The table below lists the band gaps of 10 crystals of space group I4_1/amd, calculated with mBJ in VASP. The crystal structures were relaxed with r2SCAN before these calculations. Mean atomic masses were obtained from the formulas, not from the calculations.

```
crystal	mean atomic mass (u)	band gap (eV)
LuVSe4	90	0.648
Cu2PbO2	73	0.812
HfO2	70	6.142
HfZnN2	68	1.977
BaCu2O2	59	1.620
LuVS4	59	1.046
LuVO4	48	3.902
ZrO2	41	4.863
CaZnO2	34	4.290
LiAlO2	16	7.946
```

Among these crystals, the largest band gap belongs to LiAlO2, at 7.946 eV, and the smallest to LuVSe4, at 0.648 eV. Across the table, mean atomic mass and band gap tend to move in opposite directions: where the mean atomic mass is higher, the band gap is mostly smaller. One case against the tendency: HfO2, with a higher mean atomic mass than LuVO4 (70 u against 48 u), has a band gap of 6.142 eV, which is larger than the 3.902 eV of LuVO4.